# Crystals of two elements and their bulk moduli

For 16 crystals of two elements I have computed the bulk moduli with PBE+D4, using the unnamed plane-wave code. The results are collected in the table below. Unlike the other columns, the mean atomic mass requires no calculation of the kind described here, since it is fixed by the formula.

```
crystal               bulk modulus (GPa)  mean atomic mass (u)
TaC (rock salt)                      334                    96
HfB2 (AlB2 type)                     258                    67
ZrB2 (AlB2 type)                     248                    38
CoSi2 (fluorite)                     195                    38
CoAl (CsCl type)                     194                    43
NiSi2 (fluorite)                     160                    38
CoSb (NiAs type)                     148                    90
NiAs (NiAs type)                     145                    67
ZrSi2 (Cmcm)                         130                    49
LaN (rock salt)                      127                    76
PdIn (CsCl type)                     126                   111
NiSb (NiAs type)                     120                    90
FeF2 (rutile)                        100                    31
Li2Te (antifluorite)                  28                    47
NaBr (rock salt)                      22                    51
SiS2 (Ibam)                           13                    31
```

The highest bulk modulus in the table belongs to TaC and the lowest to SiS2. Between bulk modulus and mean atomic mass the table shows no evident connection.